Lattice parameter a and elastic constant C11 of crystals with the rock-salt structure

The table below lists the lattice parameter a and elastic constant C11 of 6 crystals with the rock-salt structure. I calculate all values with GFN1-xTB in tblite.

```
crystal   a (Å)  C11 (GPa)
AgBr     5.8584      85.37
AgCl     5.5800     105.18
SiGe     5.2806     186.42
PtSe     5.3092     235.42
BAs      4.5136     297.65
TiC      4.2797     463.66
```

The elastic constant C11 ranges from 85.37 GPa for AgBr up to 463.66 GPa for TiC. I see a tendency for the lattice parameter a to be smaller in crystals whose elastic constant C11 is higher. PtSe and SiGe go against this: PtSe has the higher elastic constant C11 (235.42 GPa against 186.42 GPa), yet its lattice parameter a is larger, 5.3092 Å against 5.2806 Å.